The table holds 9 crystals that contain germanium. It lists their elastic constant C33, Young's modulus and elastic constant C13. SevenNet was used to compute these with SevenNet-0.

| crystal | structure | C33 (GPa) | Young's modulus (GPa) | C13 (GPa) |
|---|---|---|---|---|
| AlInGeSnO6 | R3 | 142.54 | 113.50 | 86.96 |
| ZnCdGeSnO6 | R3 | 70.49 | 100.55 | 49.56 |
| Si3Ge5Sn2 | P3m1 | 99.73 | 43.33 | 41.86 |
| GePb3S4 | P4/mmm | 116.00 | 66.64 | 11.18 |
| SiGe | P3m1 | 131.57 | 82.21 | 46.26 |
| ZnAg2GeS4 | I-42m | 73.08 | 43.26 | 46.21 |
| GePbB2O6 | R-3 | 116.67 | 129.34 | 82.56 |
| Ge5SnPb4 | I-4m2 | 54.13 | 25.31 | 36.75 |
| Si3GeSnC3 | R3m | 236.65 | 149.60 | 82.68 |

Of all crystals here, Si3GeSnC3 has the highest Young's modulus. Its value is 149.60 GPa. The lowest Young's modulus is that of Ge5SnPb4, at 25.31 GPa. The Young's modulus mostly grows with the elastic constant C13. A few crystals may break this pattern. An exception: ZnAg2GeS4 has an elastic constant C13 of 46.21 GPa, above the 11.18 GPa of GePb3S4. Its Young's modulus, 43.26 GPa, is lower than the 66.64 GPa of GePb3S4. The mean Young's modulus is 114.46 GPa for the 3 crystals that contain oxygen. It is 68.39 GPa for the others.